Transverse speed of sound and elastic constant C44 of crystals of three elements

For 14 crystals of three elements, the transverse speed of sound and elastic constant C44 were calculated with PET-OMat-S, using UPET. The results are gathered in the table below.

```
crystal               transverse speed of sound (km/s)  C44 (GPa)
Ti4CN3 (Pm-3m)                                     5.8        160
Ta2W4Mo (R-3m)                                     2.5        115
Co2NiPd (P4/mmm)                                   2.9        114
RbRe2O6 (Fd-3m)                                    3.4         89
TiMnRh2 (Heusler)                                  2.1         80
TiTaW2 (P4mm)                                      2.0         58
CuPdSn2 (P-3m1)                                    1.6         44
AlCuTe2 (I-42d)                                    2.0         29
In2Ni2Pd (P3m1)                                    1.9         29
Ni2BiAs (P-6m2)                                    1.7         29
PdPtSi4 (R-3m)                                     2.0         20
LiMgSb (P6_3mc)                                    2.2         13
CrPtTe2 (P-3m1)                                    1.2         10
LiCdN (half-Heusler)                               1.9          6
```

Of all the crystals listed, Ti4CN3 has the highest transverse speed of sound, at 5.8 km/s. The lowest transverse speed of sound belongs to CrPtTe2, at 1.2 km/s. There is a tendency in the table for the transverse speed of sound to be higher where the elastic constant C44 is higher. We should not read too much into this tendency. For CuPdSn2 the elastic constant C44 is 44 GPa and for LiMgSb it is 13 GPa, so CuPdSn2 has the higher elastic constant C44. Its transverse speed of sound, however, is lower, at 1.6 km/s against 2.2 km/s. The 3 crystals that contain titanium have a mean transverse speed of sound of 3.3 km/s, while the others average 2.1 km/s.